## Computed density, maximum zone-centre phonon frequency without LO shift and minimum optical phonon frequency for a set of crystals of space group R-3c that contain oxygen

This table gives density, maximum zone-centre phonon frequency without LO shift and minimum optical phonon frequency for 16 crystals of space group R-3c that contain oxygen. The values are not measured. They were calculated with PBEsol, using VASP.

```
crystal  density (g/cm³)  max. phonon at Γ, no LO shift (cm⁻¹)  min. optical phonon at Γ (cm⁻¹)
AlBO3               3.59                                1246.4                            314.1
CrBO3               4.31                                1239.2                            265.1
ScBO3               3.45                                1216.0                            175.2
CaSiO3              2.83                                1065.7                            119.9
LiAsO3              3.92                                 881.3                            -28.1
SrZrO3              5.47                                 792.8                            -52.4
CaGeO3              3.76                                 787.8                             51.9
ScAlO3              4.23                                 752.7                           -203.7
SrSnO3              6.35                                 732.8                            -32.6
ScGaO3              4.69                                 650.1                           -103.7
ScInO3              5.63                                 642.3                           -157.2
Sc2O3               3.96                                 637.9                            205.4
LaYO3               6.06                                 629.7                           -131.9
LiBiO3              7.31                                 620.4                           -172.0
LuInO3              8.15                                 598.9                           -144.4
La2O3               6.32                                 509.4                            113.5
```

The density is highest for LuInO3, at 8.15 g/cm³, and lowest for CaSiO3, at 2.83 g/cm³. As a rule of thumb for this table, the higher the density, the lower the maximum zone-centre phonon frequency without LO shift. Not every pair of crystals follows it.

The tendency does not hold for CrBO3 and CaGeO3. For CrBO3, the density is 4.31 g/cm³ and the maximum zone-centre phonon frequency without LO shift is 1239.2 cm⁻¹. For CaGeO3, they are 3.76 g/cm³ and 787.8 cm⁻¹. So CrBO3 has the higher density but the higher maximum zone-centre phonon frequency without LO shift. Consider the series ScBO3 3.45 g/cm³, ScAlO3 4.23 g/cm³, ScGaO3 4.69 g/cm³, ScInO3 5.63 g/cm³. One element is replaced by the next one down the same group, and each time the density increases.

In the table of phonon frequencies, a negative value stands for an imaginary frequency. An imaginary frequency means that the structure is not stable in this form.